Table: minimum direct gaps of crystals of space group P3m1 that contain selenium

The table lists the minimum direct gaps of 10 crystals of space group P3m1 that contain selenium, calculated with PBE in GPAW 26.7.0. The crystal structures were relaxed with LDA before these calculations. The column for mean atomic mass is derived from the formula of each crystal and involves no calculation.

```json
[
  {"crystal": "HgPbTeSe", "minimum direct gap (eV)": 0.482, "mean atomic mass (u)": 154},
  {"crystal": "CdPbTeSe", "minimum direct gap (eV)": 1.137, "mean atomic mass (u)": 132},
  {"crystal": "ZnPbTeSe", "minimum direct gap (eV)": 1.098, "mean atomic mass (u)": 120},
  {"crystal": "CdPbSe2", "minimum direct gap (eV)": 1.723, "mean atomic mass (u)": 119},
  {"crystal": "MgPbTeSe", "minimum direct gap (eV)": 1.310, "mean atomic mass (u)": 110},
  {"crystal": "Cd2TeSe", "minimum direct gap (eV)": 0.349, "mean atomic mass (u)": 108},
  {"crystal": "Zn2SeS", "minimum direct gap (eV)": 1.716, "mean atomic mass (u)": 60},
  {"crystal": "Mg3ZnSe4", "minimum direct gap (eV)": 2.047, "mean atomic mass (u)": 57},
  {"crystal": "Zn4SeS3", "minimum direct gap (eV)": 1.831, "mean atomic mass (u)": 55},
  {"crystal": "Zn8SeS7", "minimum direct gap (eV)": 1.844, "mean atomic mass (u)": 52}
]
```

Ranked by mean atomic mass, the crystals largely fall in the reverse order in minimum direct gap, but the match is not exact. CdPbTeSe is an exception to this: its mean atomic mass is higher than that of Cd2TeSe (132 u against 108 u), yet its minimum direct gap is larger (1.137 eV against 0.349 eV). For ZnPbTeSe 1.098 eV, CdPbTeSe 1.137 eV, HgPbTeSe 0.482 eV, where only one element changes down a group, the minimum direct gap neither rises nor falls consistently. At 2.047 eV, the minimum direct gap of Mg3ZnSe4 is the largest in the set. The minimum direct gap of Cd2TeSe, 0.349 eV, is the smallest.